The table lists surface energy and mean nearest-neighbour distance for 14 films with (010) faces, calculated at the MACE-MPA-0+D3(BJ) level with MACE.

| crystal | crystal structure | film | surface energy (J/m²) | mean nearest-neighbour distance (Å) |
|---|---|---|---|---|
| Al5GaAs4P2(010) | Cm | 12.0 Å | 0.994 | 2.374 |
| ZnCdO2(010) | Pmc2_1 | 6.0 Å | 0.926 | 1.994 |
| Sc2TiSiO7(010) | Cm | 4.3 Å | 1.683 | 1.784 |
| InSe(010) | Pnnm | 11.1 Å | 0.645 | 2.735 |
| MgZn3O4(010) | Cm | 8.1 Å | 1.362 | 1.943 |
| LuSc2N3(010) | Immm | 9.2 Å | 1.790 | 2.202 |
| YScIn2N4(010) | C2/m | 5.0 Å | 2.248 | 2.247 |
| LiInSe2(010) | Pna2_1 | 8.6 Å | 0.557 | 2.516 |
| SiO2(010) | Pna2_1 | 7.0 Å | 2.045 | 1.592 |
| Ti2N2O(010) | Cmc2_1 | 6.0 Å | 1.500 | 1.826 |
| BaPSe3(010) | P2_1/c | 12.2 Å | 0.538 | 2.429 |
| MgZnO2(010) | Pmc2_1 | 5.6 Å | 1.508 | 1.914 |
| GaAlAs2(010) | Cm | 11.9 Å | 0.799 | 2.440 |
| LiTaO3(010) | Cmcm | 3.8 Å | 2.994 | 1.918 |

A larger mean nearest-neighbour distance tends to go with a lower surface energy. Compared with Ti2N2O(010), YScIn2N4(010) has a larger mean nearest-neighbour distance, 2.247 Å against 1.826 Å, but a higher surface energy, 2.248 J/m² against 1.500 J/m². Despite similar mean nearest-neighbour distances, 1.943 Å and 1.918 Å, the surface energy of MgZn3O4(010) (1.362 J/m²) differs clearly from that of LiTaO3(010) (2.994 J/m²).